Below are 12 point defects in crystals that contain iridium with their outward shift of the neighbours and density of states near the Fermi level. I computed every value in VASP at the r2SCAN level.

<table>
<tr><th>crystal</th><th>crystal structure</th><th>defect</th><th>mean outward shift of neighbours (Å)</th><th>DOS within 0.4 eV of the Fermi level (states/eV per atom)</th></tr>
<tr><td>AlIr3</td><td>Cu3Au type</td><td>Al-on-Ir antisite, cell of 32 atoms</td><td>0.004</td><td>0.9</td></tr>
<tr><td>AlIr</td><td>R-3m</td><td>Al vacancy, cell of 31 atoms</td><td>-0.025</td><td>0.5</td></tr>
<tr><td>HfIr3</td><td>Cu3Au type</td><td>Hf vacancy, cell of 31 atoms</td><td>-0.079</td><td>0.8</td></tr>
<tr><td>IrRuO4</td><td>P-42_1m</td><td>O vacancy (next to 1 Ir and 2 Ru), cell of 23 atoms</td><td>-0.082</td><td>0.5</td></tr>
<tr><td>VIr3</td><td>I4/mmm</td><td>V-on-Ir antisite (site 1 of 2), cell of 32 atoms</td><td>-0.010</td><td>0.7</td></tr>
<tr><td>LiGa2Ir</td><td>Heusler</td><td>Ga-on-Li antisite, cell of 32 atoms</td><td>0.070</td><td>0.4</td></tr>
<tr><td>IrRu5</td><td>R32</td><td>Ir vacancy, cell of 23 atoms</td><td>-0.031</td><td>0.9</td></tr>
<tr><td>Ir2RuSi6</td><td>P-3m1</td><td>Si vacancy (next to 1 Ir, 3 Ru and 6 Si), cell of 35 atoms</td><td>-0.024</td><td>0.4</td></tr>
<tr><td>Ti3IrSi4</td><td>Pm</td><td>Ti vacancy (site 1 of 3), cell of 31 atoms</td><td>-0.135</td><td>0.5</td></tr>
<tr><td>Al4Ir2Ru2Mo</td><td>P3m1</td><td>Al vacancy (next to 1 Ir, 3 Mo and 6 Ru), cell of 35 atoms</td><td>-0.246</td><td>0.6</td></tr>
<tr><td>PtIrMo6</td><td>Pm-3</td><td>Mo vacancy, cell of 31 atoms</td><td>-0.062</td><td>1.0</td></tr>
<tr><td>PtIr</td><td>R-3m</td><td>Pt-on-Ir antisite, cell of 32 atoms</td><td>0.022</td><td>1.3</td></tr>
</table>

I find the largest outward shift of the neighbours for the Ga-on-Li antisite in LiGa2Ir (0.070 Å) and the smallest outward shift of the neighbours for the Al vacancy in Al4Ir2Ru2Mo (-0.246 Å). The outward shift of the neighbours and the density of states near the Fermi level appear unrelated in this set of crystals.